## Data on crystals that contain niobium: volume per atom and formation energy

Listed here are 13 crystals that contain niobium together with their volume per atom and formation energy, which were computed with PBEsol using Quantum ESPRESSO.

```
crystal            volume per atom (Å³)  formation energy (eV/atom)
LiNbSe3 (C2/m)                     21.1                      -0.784
NbSeF2 (P4/mmm)                    20.2                      -1.968
Nb3Sn (Pm-3n)                      18.2                      -0.216
Nb2AsP (Imm2)                      16.4                      -0.918
NbWSi (P-62m)                      15.2                      -0.493
NbPtSi (Pnma)                      14.9                      -0.872
NbRu2Mo (P4/mmm)                   14.8                      -0.004
NbC (zinc blende)                  13.8                       0.026
Sr2NbSnO6 (I4/m)                   13.6                      -2.581
TaNb2VO10 (P-4)                    13.6                      -2.637
Nb2CrMoN2 (P4mm)                   11.5                      -0.930
NbCo10Mo (R-3)                     11.2                       0.041
Ti2NbN3 (Cmcm)                      9.7                      -1.713
```

Among the entries, LiNbSe3 has the largest volume per atom at 21.1 Å³, while Ti2NbN3 has the smallest, at 9.7 Å³. Across these entries, the formation energy does not follow the volume per atom in any recognizable way.

A mean volume per atom of 12.5 Å³ is found for the 3 crystals that contain molybdenum, against 15.7 Å³ for all other entries. Although the volume per atom of NbC (13.8 Å³) is almost equal to that of TaNb2VO10 (13.6 Å³), their formation energies differ markedly, at 0.026 eV/atom and -2.637 eV/atom.